## Calculated density of states near the Fermi level, change in volume per atom and distance to the site's neighbours of point defects in crystals that contain tellurium

Using the unnamed code with PBE+D3(BJ), the density of states near the Fermi level, change in volume per atom and distance to the site's neighbours were calculated for 9 point defects in crystals that contain tellurium, and the table below gives the values.

| crystal | crystal structure | defect | DOS within 0.4 eV of the Fermi level (states/eV per atom) | change in volume (%) | mean distance to neighbours (Å) |
|---|---|---|---|---|---|
| NbSnTe4 | P2/m | Pt-doped, cell of 24 atoms | 0.472 | -1.80 | 2.7157 |
| NbWTe2Se2 | P-6m2 | 12.5% Sb | 0.438 | -0.64 | 2.9057 |
| W2Te3Se | Pm | 25% Nb | 0.366 | -0.49 | 2.8279 |
| Sn4Te3Se2S3 | Pm | Cl-doped, cell of 24 atoms | 0.282 | 0.76 | 2.8365 |
| WMo2SnTe8 | Pm | Sb-doped, cell of 24 atoms | 0.478 | -1.10 | 2.8024 |
| W2Mo2Te5Se3 | Pm | 10% Sb | 0.351 | -0.95 | 2.7479 |
| Pt2TeSe2S | Pm | 12.5% As | 0.279 | -1.13 | 2.5334 |
| Hf2Te2SeS | Cm | P-doped, cell of 24 atoms | 0.226 | -0.40 | 2.5163 |
| VPtTe2Se2 | Pm | P-doped, cell of 24 atoms | 0.483 | -0.52 | 2.4400 |

Within this set, the distance to the site's neighbours and the change in volume per atom do not follow each other in any clear way.